**Crystals that contain oxygen: Young's modulus and elastic constant C44**

For 9 crystals that contain oxygen the Young's modulus and elastic constant C44 were computed with MACE-MPA-0, using MACE 0.3.16, and the results are listed below.

| crystal | Young's modulus (GPa) | C44 (GPa) |
|---|---|---|
| ZnSnO3 (R-3) | 106 | 23 |
| RbSn2Sb3O12 (R-3) | 52 | 28 |
| MgZn5O6 (P31m) | 110 | 36 |
| TiO (rock salt) | 192 | 56 |
| TiNbSiGeO8 (I-4m2) | 195 | 59 |
| Mg4Zn3O7 (R-3m) | 205 | 64 |
| Sr2ZrHfO6 (P4/mmm) | 234 | 77 |
| Eu2ZrTiO6 (P4/mmm) | 232 | 79 |
| Li2TaSbO6 (R3) | 223 | 109 |

If you compare Young's moduli and elastic constants C44, the crystals with the higher Young's moduli mostly also have the higher elastic constants C44. An example that does not fit is Sr2ZrHfO6 against Li2TaSbO6: 234 GPa against 223 GPa in Young's modulus, but 77 GPa against 109 GPa in elastic constant C44, so the elastic constant C44 of Sr2ZrHfO6 is lower.

Of all the entries, Li2TaSbO6 comes out with the highest elastic constant C44 (109 GPa) and ZnSnO3 with the lowest (23 GPa). If you take only the 3 crystals that contain zinc, their mean elastic constant C44 is 41 GPa. For the others it is 68 GPa.